The maximum atomic spin moments given here for 8 crystals with the cubic Laves structure are calculated values (r2SCAN, the unnamed code). Mean atomic masses were computed from the formula of each crystal and are not results of the calculations.

```
crystal  mean atomic mass (u)  max. spin moment of an atom (μB)
HfCo2                    98.8                              1.34
ErAl2                    73.7                              3.02
ScCo2                    54.3                              1.53
TiZn2                    59.5                              1.05
DyAl2                    72.2                              4.80
LuCo2                    97.6                              1.52
TaCo2                    99.6                              1.52
Co2W                    100.6                              1.89
```

The largest maximum atomic spin moment in the table is found for DyAl2, with 4.80 μB. The smallest maximum atomic spin moment is that of TiZn2, with 1.05 μB. In this set of crystals, the maximum atomic spin moment does not follow the mean atomic mass in any clear way. Grouping the table by whether the crystals contain cobalt gives a mean maximum atomic spin moment of 1.56 μB for those 5 crystals and 2.96 μB for the others.